Table of density of states near the Fermi level and change in volume per atom for a set of point defects in crystals that contain nitrogen

The table below lists the density of states near the Fermi level and change in volume per atom of 12 point defects in crystals that contain nitrogen, as calculated with PBEsol in VASP 6.6.1.

\begin{tabular}{lrrrr}
\hline
crystal & crystal structure & defect & DOS within 0.4 eV of the Fermi level (states/eV per atom) & change in volume (\%) \\
\hline
TaWCN & Pmm2 & 12.5\% O, −2\% biaxial strain in the (001) plane & 0.087 & -0.02 \\
TaNb3N4 & P-6m2 & 6.25\% O & 0.182 & 0.24 \\
HfNb2CN2 & P-3m1 & O-doped, cell of 24 atoms & 0.299 & 0.42 \\
Al2CuSiN4 & P-6m2 & Ag-doped, cell of 32 atoms & 0.157 & 2.16 \\
Nb2MoN3 & P-6m2 & S-doped, cell of 24 atoms & 0.341 & 3.60 \\
HfTi3C2N2 & P4/mmm & Ru-doped, cell of 32 atoms & 0.344 & -0.25 \\
Hf4AlN3 & P6\_3/mmc & 16.7\% C & 0.245 & 1.13 \\
Ti4C3N & Pm-3m & Bi-doped, cell of 32 atoms & 0.275 & 4.26 \\
Ti2N & I4\_1/amd & Cl-doped, cell of 30 atoms & 0.521 & 3.04 \\
Ta2V2CrN5 & P3m1 & 20\% C & 0.418 & 1.22 \\
ZrHfN2 & P-6m2 & Pb-doped, cell of 36 atoms & 0.261 & 2.41 \\
WN & WC type & C-doped, cell of 36 atoms & 0.483 & 0.11 \\
\hline
\end{tabular}

The data do not show any evident connection between the change in volume per atom and the density of states near the Fermi level.